For 13 crystals that contain selenium, the mean nearest-neighbour distance and elastic constant C11 given below were obtained from LDA calculations performed with Quantum ESPRESSO.

| crystal | structure | mean nearest-neighbour distance (Å) | C11 (GPa) |
|---|---|---|---|
| HgSe | zinc blende | 2.6288 | 67.57 |
| Hg2SeS | P3m1 | 2.5480 | 82.24 |
| MgSe | zinc blende | 2.5426 | 62.54 |
| CdSe | zinc blende | 2.6052 | 70.45 |
| HfSeS | P3m1 | 2.5513 | 137.89 |
| Be2TeSe | I-42d | 2.2641 | 120.74 |
| PbSe | rock salt | 3.0187 | 150.23 |
| BeSe | zinc blende | 2.2018 | 138.19 |
| Cu2HgSiSe4 | I-42m | 2.3567 | 101.57 |
| ZrSe2 | CdI2 type | 2.6568 | 111.65 |
| ZrSeS | P3m1 | 2.5724 | 129.70 |
| CaSe | rock salt | 2.8954 | 133.40 |
| K2Se | antifluorite | 3.2170 | 34.33 |

The elastic constant C11 ranges from 34.33 GPa for K2Se to 150.23 GPa for PbSe. Within this set, the elastic constant C11 does not vary in any consistent way with the mean nearest-neighbour distance. The mean nearest-neighbour distance of Hg2SeS (2.5480 Å) is close to that of ZrSeS (2.5724 Å), whereas the elastic constant C11 is clearly different, 82.24 GPa against 129.70 GPa.